Listed below are 7 sheets that contain chlorine together with their ionisation energy, electron affinity and band gap. These quantities were computed at the LDA level, and Quantum ESPRESSO 7.5 was used for all calculations. Prior to these calculations, all structures were relaxed at the r2SCAN+D3(BJ) level.

```
crystal          form  ionisation energy (eV)  electron affinity (eV)  band gap (eV)
AlCl3    single layer                   8.072                    2.69            5.4
MgCl2        3 layers                   7.733                    3.58            4.2
YCl3         2 layers                   8.425                    3.80            4.6
CdCl2        2 layers                   8.106                    4.63            3.5
ScCl3        3 layers                   8.251                    4.63            3.6
BiClO    single layer                   7.668                    5.02            2.7
ZrNCl    single layer                   6.906                    5.02            1.9
```

Among the crystals considered, AlCl3 has the largest band gap, at 5.4 eV, while the smallest band gap, 1.9 eV, is obtained for ZrNCl. A larger electron affinity is generally accompanied by a smaller band gap, although the trend is not strict. This tendency does not hold for YCl3 and MgCl2. Although YCl3 has the larger electron affinity of the two (3.80 eV against 3.58 eV), its band gap, 4.6 eV, is larger than that of MgCl2, 4.2 eV.